### Calculated work function and mean nearest-neighbour distance for films with (111) faces that contain cadmium

The table below lists the work function and mean nearest-neighbour distance of 12 films with (111) faces that contain cadmium, calculated with PBEsol in VASP 6.6.1.

```
crystal,crystal structure,film,work function (eV),mean nearest-neighbour distance (Å)
Al2CdPd(111),–,"7 Å, Al at the surface",4.55,2.860
CdAg2Pd(111),–,"7 Å, Ag at the surface",4.69,2.800
Mg3Cd(111),Cu3Au type,5.1 Å,3.91,3.104
Ca3La2Cd15(111),–,"13 Å, La at the surface",2.98,3.103
Ca3Y2Cd15(111),–,"13 Å, Y at the surface",3.53,3.125
Cd3Ni2Ag3(111),–,"9 Å, Cd at the surface",4.44,2.709
Cd3Ge2(111),–,"13 Å, Ge at the surface",4.24,2.977
CdPt3(111),Cu3Au type,6.9 Å,5.18,2.766
Li2InCd(111),–,"8 Å, In at the surface",4.26,2.833
Ca3Cd15Bi2(111),–,"13 Å, Bi at the surface",3.89,3.077
LiCd(111),–,"8 Å, Cd at the surface",4.06,2.796
Cd3Ni(111),Cu3Au type,9.5 Å,4.40,2.745
```

At one end of the mean nearest-neighbour distance range stands Ca3Y2Cd15(111) with 3.125 Å. At the other end stands Cd3Ni2Ag3(111) with 2.709 Å. A larger mean nearest-neighbour distance mostly goes with a smaller work function in this table. Compare Al2CdPd(111) and LiCd(111): the mean nearest-neighbour distance is 2.860 Å for Al2CdPd(111) and 2.796 Å for LiCd(111), so Al2CdPd(111) has the larger mean nearest-neighbour distance. Its work function, however, is larger: 4.55 eV against 4.06 eV. Although the mean nearest-neighbour distance of Mg3Cd(111) (3.104 Å) nearly equals that of Ca3La2Cd15(111) (3.103 Å), the work function differs clearly, 3.91 eV for Mg3Cd(111) and 2.98 eV for Ca3La2Cd15(111).